Here we compare 10 point defects in crystals that contain indium. For each one the table gives the maximum shift of a host atom, outward shift of the neighbours and defect formation energy. The values come from PET-MAD-S 1.6 calculations in UPET 0.3.1.

```
crystal,crystal structure,defect,max. shift of a host atom (Å),mean outward shift of neighbours (Å),defect formation energy (eV)
Ta6In5,P6_3/mmc,"In vacancy (next to 8 Ta), cell of 43 atoms",0.43,-0.207,2.82
GaIn2Sb3,P3m1,"In vacancy (site 1 of 2), cell of 23 atoms",0.33,-0.322,2.63
LuInAu2,Heusler,"Lu vacancy, cell of 31 atoms",0.32,-0.324,2.74
Al2InPN2,P3m1,"P vacancy, cell of 23 atoms",0.28,-0.162,2.30
InAlSb2,P-4m2,"Sb-on-Al antisite, cell of 32 atoms",0.21,0.205,1.54
Ga5InAs6,P31m,"In-on-Ga antisite (site 2 of 2), cell of 36 atoms",0.14,0.131,0.33
Ta6InSn,Pm-3,"In-on-Ta antisite, cell of 32 atoms",0.10,0.040,0.63
In2Ag9Au,P4/mmm,"Ag vacancy (site 1 of 4), cell of 23 atoms",0.09,-0.038,0.66
In6As5P,P3m1,"P-on-As antisite (site 2 of 5), cell of 36 atoms",0.06,-0.059,0.02
InTe,rock salt,"In vacancy, cell of 31 atoms",0.06,0.060,0.36
```

The table shows a trend. The maximum shift of a host atom is usually larger in crystals whose defect formation energy is higher. An exception is the Ag vacancy in In2Ag9Au against the In-on-Ga antisite in Ga5InAs6: the Ag vacancy in In2Ag9Au has the higher defect formation energy of the two (0.66 eV against 0.33 eV), yet its maximum shift of a host atom of 0.09 Å is smaller than that of the In-on-Ga antisite in Ga5InAs6 (0.14 Å).